**Effective hole mass, formation energy and band gap of crystals of four elements**

Calculations with r2SCAN in VASP 6.6.1 gave effective hole mass, formation energy and band gap for 10 crystals of four elements. The results are listed below.

```
crystal        structure  hole mass (mₑ)  formation energy (eV/atom)  band gap (eV)
TaNbB2O8           I-4m2            1.87                      −2.851            3.3
Rb2TaAgS4           Fddd            1.54                      −1.238            2.9
La2YAlO6            C2/m            1.36                      −3.684            4.4
SrAgSCl           P4/nmm            0.98                      −1.593            1.7
MgIn4CdSe8         F-43m            0.88                      −0.811            1.1
Sc3AlIn2N6          C2/m            0.69                      −1.245            1.7
Na2AlBSe4            I-4            0.53                      −0.912            3.4
MgSiAsP       I2_12_12_1            0.32                      −0.470            1.6
AlInCu2Te4           I-4            0.23                      −0.399            1.0
Ge3Sb2Te3Se3          Cm            0.22                      −0.096            0.5
```

- TaNbB2O8 has the largest effective hole mass in the table, 1.87 mₑ. The smallest effective hole mass belongs to Ge3Sb2Te3Se3, with 0.22 mₑ.
- A larger effective hole mass mostly goes with a lower formation energy.
- Rb2TaAgS4 and SrAgSCl break the trend. The effective hole mass is larger for Rb2TaAgS4 (1.54 mₑ) than for SrAgSCl (0.98 mₑ). The formation energy is higher for Rb2TaAgS4 (−1.238 eV/atom) than for SrAgSCl (−1.593 eV/atom).

The calculations say nothing about whether each crystal can be made. Some of them exist only on paper.